# Crystals of space group P-6m2 that contain sulfur, calculated lattice parameter c, mean nearest-neighbour distance and density of states near the Fermi level

The lattice parameter c, mean nearest-neighbour distance and density of states near the Fermi level given here for 6 crystals of space group P-6m2 that contain sulfur were calculated, with optB86b-vdW as the method and VASP as the code. The mean atomic mass is listed for reference and follows from the formula, not from any calculation.

| crystal | c (Å) | mean nearest-neighbour distance (Å) | mean atomic mass (u) | DOS within 0.2 eV of the Fermi level (states/eV per atom) |
|---|---|---|---|---|
| TaTeS | 13.343 | 2.65 | 113.54 | 1.2 |
| NbTeS | 13.193 | 2.65 | 84.19 | 1.2 |
| TiTeS | 13.015 | 2.62 | 69.18 | 0.7 |
| ReMoSe2S2 | 12.847 | 2.48 | 84.04 | 0.4 |
| NbWS4 | 12.264 | 2.45 | 67.50 | 0.4 |
| NbFeSe2S2 | 11.942 | 2.44 | 61.80 | 0.7 |

TaTeS has the largest lattice parameter c in the table, 13.343 Å, and NbFeSe2S2 the smallest, 11.942 Å. In most cases, the crystal with the larger lattice parameter c also has the larger mean nearest-neighbour distance. The 3 crystals that contain tellurium have a mean lattice parameter c of 13.184 Å, the others one of 12.351 Å.